Each row is one of 10 crystals that contain palladium. The columns hold volume per atom, Fermi velocity, density and density of states near the Fermi level. The values come from PBEsol calculations run in Quantum ESPRESSO 7.5.

| crystal | structure | volume per atom (Å³) | mean Fermi velocity (×10⁵ m/s) | density (g/cm³) | DOS within 0.2 eV of the Fermi level (states/eV per atom) |
|---|---|---|---|---|---|
| Mg2ZnPd | P4/mmm | 16.1 | 10.564 | 5.7 | 0.292 |
| Hg2Pd | P4/mmm | 21.6 | 7.428 | 13.0 | 0.404 |
| YPd2Pb | Heusler | 19.5 | 5.592 | 10.9 | 0.505 |
| MnPdTe2 | P-3m1 | 21.2 | 5.629 | 8.1 | 0.517 |
| InNiPd2 | F-43m | 14.7 | 5.092 | 10.9 | 0.526 |
| PdSe | zinc blende | 22.0 | 6.452 | 7.0 | 0.869 |
| TiAgPd2 | Heusler | 15.3 | 3.447 | 10.0 | 0.995 |
| PdIr | R-3m | 14.3 | 4.068 | 17.4 | 1.242 |
| Ni2PdPt | C2/m | 12.9 | 2.600 | 13.5 | 1.481 |
| NiPd3 | Cu3Au type | 13.7 | 2.671 | 11.5 | 1.765 |

The density of states near the Fermi level ranges from 0.292 states/eV per atom for Mg2ZnPd to 1.765 states/eV per atom for NiPd3. Crystals with a higher Fermi velocity mostly have a lower density of states near the Fermi level. Compare PdSe with YPd2Pb. The Fermi velocity of PdSe, 6.452 ×10⁵ m/s, is higher than the 5.592 ×10⁵ m/s of YPd2Pb. The density of states near the Fermi level of PdSe, 0.869 states/eV per atom, is higher than the 0.505 states/eV per atom of YPd2Pb. This goes against the tendency.